### Surface energy and mean nearest-neighbour distance of films that contain cobalt

Below are 9 films that contain cobalt. We calculated their surface energy and mean nearest-neighbour distance with MACE-MPA-0, using MACE.

```
crystal          crystal structure    film  surface energy (J/m²)  mean nearest-neighbour distance (Å)
CoP(001)                      Pnma   5.5 Å                  1.521                               2.1929
Co2Ir(11-20)             CdI2 type   6.6 Å                  2.425                               2.4257
Co2PdSi6(10-11)              P-3m1   9.3 Å                  1.213                               2.3063
AlCo3(111)              Cu3Au type   8.1 Å                  1.880                               2.4447
MnGaCo2(110)               Heusler   6.0 Å                  1.970                               2.4470
TiAl4Co(010)                  Amm2   7.8 Å                  1.480                               2.5231
Ta2CoMo(110)               Heusler   6.7 Å                  2.469                               2.6650
CoNi4Si10(100)                C2/m  11.0 Å                  1.420                               2.2998
NaCoO2(11-20)                 R-3m   8.8 Å                  0.975                               1.9969
```

Compare the mean nearest-neighbour distance and surface energy columns. Mostly, where the mean nearest-neighbour distance is larger, the surface energy is higher too. Not all crystals follow it. TiAl4Co(010) has a larger mean nearest-neighbour distance than Co2Ir(11-20), 2.5231 Å versus 2.4257 Å. Its surface energy, however, is lower: 1.480 J/m² versus 2.425 J/m². NaCoO2(11-20) has the lowest surface energy of all entries. Ta2CoMo(110) has the highest surface energy.